### Crystals of four elements and their calculated density and volume per atom

The table summarizes the density and volume per atom computed for 19 crystals of four elements, using the PBE method as implemented in the unnamed code. The values of the mean atomic mass are derived from the composition alone and are not results of the calculations.

```json
[
  {"crystal": "Rb2HfI5Cl (I4mm)", "density (g/cm³)": 4.24, "mean atomic mass (u)": 113.3, "volume per atom (Å³)": 44.3},
  {"crystal": "MgCd2HgTe4 (Amm2)", "density (g/cm³)": 5.55, "mean atomic mass (u)": 120.0, "volume per atom (Å³)": 35.9},
  {"crystal": "Cd8Te3Se4S (R3m)", "density (g/cm³)": 5.35, "mean atomic mass (u)": 101.9, "volume per atom (Å³)": 31.6},
  {"crystal": "In4SbAsP2 (Cm)", "density (g/cm³)": 5.04, "mean atomic mass (u)": 89.7, "volume per atom (Å³)": 29.6},
  {"crystal": "ZnBe3Hg2Te6 (P3m1)", "density (g/cm³)": 6.19, "mean atomic mass (u)": 104.9, "volume per atom (Å³)": 28.2},
  {"crystal": "AlGa4In3As8 (P3m1)", "density (g/cm³)": 5.02, "mean atomic mass (u)": 78.1, "volume per atom (Å³)": 25.8},
  {"crystal": "La2Ga5In5Ni (I-4m2)", "density (g/cm³)": 6.75, "mean atomic mass (u)": 96.9, "volume per atom (Å³)": 23.8},
  {"crystal": "Ba2PbBiO6 (C2/m)", "density (g/cm³)": 7.82, "mean atomic mass (u)": 78.7, "volume per atom (Å³)": 16.7},
  {"crystal": "Na4CrPtF12 (R-3m)", "density (g/cm³)": 3.72, "mean atomic mass (u)": 31.5, "volume per atom (Å³)": 14.1},
  {"crystal": "CdCu2GeO4 (P-3m1)", "density (g/cm³)": 5.69, "mean atomic mass (u)": 47.0, "volume per atom (Å³)": 13.7},
  {"crystal": "VWMoSi6 (Fmm2)", "density (g/cm³)": 6.88, "mean atomic mass (u)": 55.5, "volume per atom (Å³)": 13.4},
  {"crystal": "Co3PtSi3Ge (Pm)", "density (g/cm³)": 8.43, "mean atomic mass (u)": 66.1, "volume per atom (Å³)": 13.0},
  {"crystal": "Co3Ni5Si3Ge5 (Pm)", "density (g/cm³)": 7.35, "mean atomic mass (u)": 57.4, "volume per atom (Å³)": 13.0},
  {"crystal": "ScTiBi2O6 (I4/m)", "density (g/cm³)": 7.84, "mean atomic mass (u)": 60.7, "volume per atom (Å³)": 12.8},
  {"crystal": "ZrHfTa2O8 (Pmmm)", "density (g/cm³)": 8.40, "mean atomic mass (u)": 63.3, "volume per atom (Å³)": 12.5},
  {"crystal": "CoNi2Cu4Pt (P4/mmm)", "density (g/cm³)": 10.73, "mean atomic mass (u)": 78.2, "volume per atom (Å³)": 12.1},
  {"crystal": "Zr2HfGeO8 (Amm2)", "density (g/cm³)": 6.85, "mean atomic mass (u)": 46.8, "volume per atom (Å³)": 11.3},
  {"crystal": "LuScAl2O6 (P-3m1)", "density (g/cm³)": 5.54, "mean atomic mass (u)": 37.0, "volume per atom (Å³)": 11.1},
  {"crystal": "Ta2V2C3N (Fmm2)", "density (g/cm³)": 10.31, "mean atomic mass (u)": 64.2, "volume per atom (Å³)": 10.3}
]
```

Among the crystals listed, CoNi2Cu4Pt exhibits the highest density, at 10.73 g/cm³, while Na4CrPtF12 exhibits the lowest, at 3.72 g/cm³. A broad inverse correlation between density and volume per atom is observed, with a higher density mostly going together with a smaller volume per atom. An exception is provided by Ba2PbBiO6 and LuScAl2O6: Ba2PbBiO6 has the higher density (7.82 g/cm³ against 5.54 g/cm³), yet its volume per atom is larger (16.7 Å³ against 11.1 Å³). The higher density of Ba2PbBiO6 compared with LuScAl2O6, despite its larger volume per atom, is accounted for by its mean atomic mass, which is 78.7 u against 37.0 u. When the crystals are divided according to whether they contain cobalt, mean densities of 8.84 g/cm³ (for the 3 that do) and 6.32 g/cm³ (for the others) are obtained. Although the densities of MgCd2HgTe4 and LuScAl2O6 are almost equal, at 5.55 g/cm³ and 5.54 g/cm³, their volumes per atom differ markedly, at 35.9 Å³ and 11.1 Å³.